Surface energy, mean nearest-neighbour distance and density of states near the Fermi level of films with (10-10) faces

The table below lists the surface energy, mean nearest-neighbour distance and density of states near the Fermi level of 16 films with (10-10) faces. All values were calculated with r2SCAN using the unnamed plane-wave code.

```
crystal            crystal structure    film  surface energy (J/m²)  mean nearest-neighbour distance (Å)  DOS within 0.2 eV of the Fermi level (states/eV per atom)
LiC6(10-10)                   P6/mmm   3.7 Å                  3.780                               1.4628                                                        0.2
TaVC2(10-10)                    R-3m   5.3 Å                  3.378                               1.9571                                                        0.4
Mo2C(10-10)                    P-31m   9.0 Å                  3.176                               2.0576                                                        0.8
Ti2O(10-10)                CdI2 type  15.5 Å                  2.955                               2.0986                                                        0.9
NbC(10-10)                 NiAs type   5.4 Å                  2.505                               2.1449                                                        0.4
V2AlC(10-10)                P6_3/mmc  10.0 Å                  3.280                               2.1570                                                        0.7
ZrN(10-10)                 NiAs type   8.3 Å                  2.187                               2.2392                                                        0.4
Zr2AlC(10-10)               P6_3/mmc   5.7 Å                  2.172                               2.3695                                                        0.9
HfCr2(10-10)                P6_3/mmc   8.6 Å                  2.826                               2.4882                                                        1.0
Li2Ga4PtRh(10-10)               R-3m   6.3 Å                  1.151                               2.5557                                                        0.4
Nb2Al3Ni(10-10)             P6_3/mmc   8.9 Å                  2.246                               2.5756                                                        0.6
ScOs2(10-10)                P6_3/mmc   4.5 Å                  2.638                               2.5950                                                        1.3
Ru(10-10)                        hcp   7.0 Å                  3.173                               2.6068                                                        1.3
Al5W(10-10)                   P6_322   4.3 Å                  2.103                               2.6097                                                        0.6
NbAl5(10-10)                  P6_322   4.3 Å                  1.833                               2.6783                                                        0.7
Y(10-10)                         hcp  18.7 Å                  1.024                               3.5194                                                        1.8
```

The mean nearest-neighbour distance of Y(10-10), 3.5194 Å, is the largest in the table, while that of LiC6(10-10), 1.4628 Å, is the smallest. Crystals with a higher surface energy tend to have a smaller mean nearest-neighbour distance. We should not read too much into this tendency. For Ru(10-10) the surface energy is 3.173 J/m² and for ZrN(10-10) it is 2.187 J/m², so Ru(10-10) has the higher surface energy. Its mean nearest-neighbour distance, however, is larger, at 2.6068 Å against 2.2392 Å.